**Crystals of space group Pm: formation energy, density and volume per atom**

Below are 10 crystals of space group Pm. For each one the formation energy, density and volume per atom were calculated with PBE, using VASP 6.6.1.

\begin{tabular}{lrrr}
\hline
crystal & formation energy (eV/atom) & density (g/cm³) & volume per atom (Å³) \\
\hline
WSi2GeO8 & -2.1166 & 6.58 & 9.3 \\
TiInH2O4 & -1.7381 & 4.92 & 9.7 \\
Al3GaO6 & -2.5967 & 4.22 & 9.7 \\
Mg2AlGaIn2O8 & -2.2121 & 5.06 & 11.8 \\
Zr3Si3N8 & -1.1023 & 4.09 & 13.6 \\
Ni3Cu3Sn2 & -0.1015 & 9.16 & 13.7 \\
Ti2PdIrSi4 & -0.5180 & 7.14 & 14.7 \\
CoNiPd2Ge4 & -0.3550 & 8.61 & 15.0 \\
Al3Ga3CoNiPt2 & -0.6089 & 8.69 & 15.2 \\
Al2AsP & -0.5536 & 3.00 & 22.1 \\
\hline
\end{tabular}

The volume per atom and the formation energy mostly rise together. A crystal with a larger volume per atom usually has a higher formation energy. Compare Al3Ga3CoNiPt2 and Ni3Cu3Sn2. The volume per atom is larger for Al3Ga3CoNiPt2, 15.2 Å³ against 13.7 Å³. Still, the formation energy of Al3Ga3CoNiPt2 is lower, -0.6089 eV/atom against -0.1015 eV/atom.

Zr3Si3N8 and Ni3Cu3Sn2 have nearly the same volume per atom, 13.6 Å³ and 13.7 Å³. Their formation energy differs clearly: -1.1023 eV/atom against -0.1015 eV/atom. Take the 4 crystals that contain oxygen. Their volume per atom is 10.1 Å³ on average. The remaining crystals average 15.7 Å³.